### Computed values of minimum direct gap and formation energy for crystals of 5 elements

The table below lists the minimum direct gap and formation energy of 10 crystals of 5 elements, as calculated with PBE+D3(BJ) in GPAW. The mean atomic mass is obtained from the formula, not from the computational results.

| crystal | structure | minimum direct gap (eV) | formation energy (eV/atom) | mean atomic mass (u) |
|---|---|---|---|---|
| Sc2BiSbTe2Se4 | Cm | 0.41 | -0.94 | 99.17 |
| AlGa2In3Se3S3 | Cm | 0.81 | -0.59 | 70.33 |
| Al2Ga6Te3Se3S2 | Pm | 0.80 | -0.50 | 72.26 |
| ScBi2SbTe4Se2 | Pm | 0.74 | -0.48 | 125.30 |
| Al2GaIn9Te3Se9 | P31m | 0.52 | -0.43 | 93.78 |
| Bi2Sb2TeSe4S | Pm | 0.37 | -0.32 | 113.70 |
| InBi2SbTe4S2 | Pm | 0.53 | -0.31 | 122.91 |
| Bi2Sb2Te2SeS3 | Cm | 0.53 | -0.29 | 109.18 |
| InBi2SbTe3Se3 | Cm | 0.35 | -0.28 | 127.43 |
| Bi2Sb2Te4SeS | Cm | 0.30 | -0.23 | 128.29 |

The minimum direct gap is largest for AlGa2In3Se3S3, with 0.81 eV, and smallest for Bi2Sb2Te4SeS, with 0.30 eV. As a rule, those crystals whose minimum direct gap is larger have a mean atomic mass that is lower. An exception is ScBi2SbTe4Se2 compared with Sc2BiSbTe2Se4. Its minimum direct gap is larger: 0.74 eV versus 0.41 eV. Its mean atomic mass is higher: 125.30 u versus 99.17 u.

Calculations of this kind do not show whether all of these crystals can be made, and some of them exist only on paper.